### Volume per atom, formation energy and density of crystals that contain hafnium

The volume per atom, formation energy and density given here for 15 crystals that contain hafnium were obtained by calculation, with PBE as the method and VASP as the code.

| crystal | structure | volume per atom (Å³) | formation energy (eV/atom) | density (g/cm³) |
|---|---|---|---|---|
| HfWS8 | P422 | 19.2 | −0.50 | 5.343 |
| ScHfCo2 | Heusler | 15.5 | −0.41 | 9.125 |
| Hf2GeN4 | P2_1/m | 14.9 | −0.99 | 7.715 |
| Hf2TiPb3O9 | P4/mmm | 13.8 | −2.46 | 9.420 |
| SrCaHf2O6 | Cmmm | 13.6 | −3.37 | 7.104 |
| Sr2HfRuO6 | P4/mcc | 13.2 | −2.59 | 6.939 |
| CaHfTiPbO6 | P-42c | 12.8 | −2.83 | 7.381 |
| Hf5C2N3 | C2/m | 12.0 | −1.52 | 13.234 |
| ZrHfW2N4 | P-3m1 | 11.1 | −0.77 | 12.962 |
| ZrHfCrN3 | P3m1 | 10.8 | −1.30 | 9.289 |
| HfNbO4 | I4_1/amd | 10.7 | −2.88 | 8.712 |
| Hf2Ti3N5 | I4/mmm | 10.6 | −1.72 | 8.972 |
| HfTiO4 | P4/mmm | 10.2 | −3.09 | 7.886 |
| ZrHfSi2O8 | I-4 | 10.0 | −3.09 | 6.297 |
| HfBe12 | I4/mmm | 8.9 | −0.15 | 4.093 |

Among all entries, Hf5C2N3 shows the highest density and HfBe12 the lowest density, with values of 13.234 g/cm³ and 4.093 g/cm³ respectively. Within this set of crystals, the density does not depend on the formation energy in any evident manner. Averaged over the 5 crystals that contain nitrogen, the density is 10.434 g/cm³. For the rest of the table the mean is 7.230 g/cm³.